**Crystals that contain tantalum, mean nearest-neighbour distance, density and band gap**

This entry collects mean nearest-neighbour distance, density and band gap of 10 crystals that contain tantalum. We calculated everything with vdW-DF2, using SIESTA 5.4.2.

```
crystal    structure  mean nearest-neighbour distance (Å)  density (g/cm³)  band gap (eV)
TaCu       CsCl type                                 2.75           12.724           0.00
HfTaC2          R-3m                                 2.31           12.781           0.00
Ba2TaBiO6        R-3                                 2.23            7.349           2.71
Ba2TaBiO6       Pmm2                                 2.18            6.633           1.98
TaVO4           Cmmm                                 2.02            6.945           0.00
LiTaO3           R3c                                 1.97            6.947           3.56
Ta2O5           Cmmm                                 1.97            7.179           2.03
Ta2O5         I4/mmm                                 1.94            5.319           1.61
Ta2O5           Pmmn                                 1.93            7.160           2.23
TaNbO5        Pmc2_1                                 1.89            4.771           2.55
```

The mean nearest-neighbour distance runs from 1.89 Å for TaNbO5 up to 2.75 Å for TaCu. Roughly speaking, mean nearest-neighbour distance follows density: a higher density mostly goes with a larger mean nearest-neighbour distance. Ta2O5 (Pmmn) and Ba2TaBiO6 (Pmm2) don't fit this. The density of Ta2O5 (Pmmn) is higher (7.160 g/cm³ vs. 6.633 g/cm³), but its mean nearest-neighbour distance of 1.93 Å is smaller than the 2.18 Å of Ba2TaBiO6 (Pmm2).